The table below lists maximum shift of a host atom and outward shift of the neighbours for 12 point defects in crystals that contain sulfur. All values were calculated at the MACE-MPA-0+D3(BJ) level with MACE.

```
crystal,crystal structure,defect,max. shift of a host atom (Å),mean outward shift of neighbours (Å)
WMoS4,P-6m2,"S vacancy (next to 3 W), +2.25% biaxial strain in the (0001) plane, cell of 23 atoms",0.20,0.123
HfSnS4,P3m1,"S vacancy (site 3 of 4), cell of 23 atoms",0.13,0.119
HfTiS4,Pc,"Hf-on-Ti antisite, cell of 24 atoms",0.13,0.065
In4Se3S,P3m1,"Se-on-S antisite, cell of 32 atoms",0.05,0.048
MoSeS,P-3m1,"S-on-Mo antisite (next to 6 Se), cell of 36 atoms",0.29,0.007
Zn3Cd2SeS4,R3m,"Zn vacancy (site 3 of 3), cell of 29 atoms",0.15,-0.023
ZrSO,P4/nmm,"S vacancy, cell of 47 atoms",0.15,-0.041
W2SeS3,Pmm2,"S vacancy (site 1 of 3), cell of 23 atoms",0.14,-0.051
Al8Se7S,Cm,"S-on-Se antisite (site 1 of 7), cell of 32 atoms",0.06,-0.057
Bi4Te3S3,C2/m,"S-on-Te antisite (3-fold site), cell of 30 atoms",0.10,-0.067
WSeS,P-6m2,"Se vacancy, cell of 23 atoms",0.15,-0.105
Ga8Se5S3,P3m1,"S vacancy (site 1 of 3), cell of 47 atoms",0.27,-0.269
```

The maximum shift of a host atom and the outward shift of the neighbours show no consistent trend with respect to each other here. Of the crystals listed, the S-on-Mo antisite in MoSeS has the largest maximum shift of a host atom, at 0.29 Å, and the Se-on-S antisite in In4Se3S the smallest, at 0.05 Å.